Calculated distance to the site's neighbours and change in volume per atom for point defects in crystals that contain indium

All values in this table were calculated with PBEsol, using SIESTA 5.4.2. It covers the distance to the site's neighbours and change in volume per atom of 20 point defects in crystals that contain indium.

```json
[
  {"crystal": "Zr2InC", "crystal structure": "P6_3/mmc", "defect": "12.5% Mg, −3% biaxial strain in the (0001) plane", "mean distance to neighbours (Å)": 3.208, "change in volume (%)": 0.528},
  {"crystal": "GaIn2Sb3", "crystal structure": "Pm", "defect": "Te-doped, cell of 24 atoms", "mean distance to neighbours (Å)": 2.906, "change in volume (%)": 1.421},
  {"crystal": "KGa2In2", "crystal structure": "I4/mmm", "defect": "10% Al", "mean distance to neighbours (Å)": 2.796, "change in volume (%)": 0.308},
  {"crystal": "InAlSb2", "crystal structure": "R3m", "defect": "25% Cd, −1% biaxial strain in the (0001) plane", "mean distance to neighbours (Å)": 2.754, "change in volume (%)": 1.351},
  {"crystal": "In2SbP", "crystal structure": "R3m", "defect": "25% S", "mean distance to neighbours (Å)": 2.711, "change in volume (%)": 1.888},
  {"crystal": "In3TlN4", "crystal structure": "P3m1", "defect": "25% Si", "mean distance to neighbours (Å)": 2.688, "change in volume (%)": 12.630},
  {"crystal": "Ga4InAs3P2", "crystal structure": "R3m", "defect": "8.33% Bi", "mean distance to neighbours (Å)": 2.686, "change in volume (%)": 1.702},
  {"crystal": "In6SbAs5", "crystal structure": "Pm", "defect": "16.7% Cd", "mean distance to neighbours (Å)": 2.642, "change in volume (%)": -0.923},
  {"crystal": "In5SbAs4", "crystal structure": "R3m", "defect": "20% Mg", "mean distance to neighbours (Å)": 2.637, "change in volume (%)": -1.027},
  {"crystal": "GaInSbAs", "crystal structure": "Pmm2", "defect": "12.5% Ge", "mean distance to neighbours (Å)": 2.623, "change in volume (%)": 0.876},
  {"crystal": "GaInP2", "crystal structure": "P3m1", "defect": "Cd-doped, cell of 36 atoms", "mean distance to neighbours (Å)": 2.532, "change in volume (%)": 0.751},
  {"crystal": "CuInS2", "crystal structure": "I-42d", "defect": "10% Cd", "mean distance to neighbours (Å)": 2.527, "change in volume (%)": 2.636},
  {"crystal": "AlInSbP", "crystal structure": "Pmm2", "defect": "Si-doped, cell of 32 atoms", "mean distance to neighbours (Å)": 2.514, "change in volume (%)": 0.415},
  {"crystal": "InAs", "crystal structure": "zinc blende", "defect": "6.25% Mn", "mean distance to neighbours (Å)": 2.446, "change in volume (%)": -1.641},
  {"crystal": "AlInSbN", "crystal structure": "R3m", "defect": "14.3% Se", "mean distance to neighbours (Å)": 2.439, "change in volume (%)": 5.377},
  {"crystal": "Y3InC", "crystal structure": "Pm-3m", "defect": "12.5% N", "mean distance to neighbours (Å)": 2.424, "change in volume (%)": -0.854},
  {"crystal": "GaInTe2", "crystal structure": "I4/mcm", "defect": "P-doped, cell of 32 atoms", "mean distance to neighbours (Å)": 2.388, "change in volume (%)": -2.987},
  {"crystal": "YIn3N4", "crystal structure": "Pm-3m", "defect": "6.25% C", "mean distance to neighbours (Å)": 2.372, "change in volume (%)": 0.567},
  {"crystal": "ScInN2", "crystal structure": "R-3m", "defect": "25% Zr, +1.2% biaxial strain in the (0001) plane", "mean distance to neighbours (Å)": 2.264, "change in volume (%)": 1.470},
  {"crystal": "LiInTl2F6", "crystal structure": "Fm-3m", "defect": "Ge-doped, cell of 40 atoms", "mean distance to neighbours (Å)": 1.853, "change in volume (%)": -0.100}
]
```

Sorting the entries by change in volume per atom did not bring any order into the distance to the site's neighbours.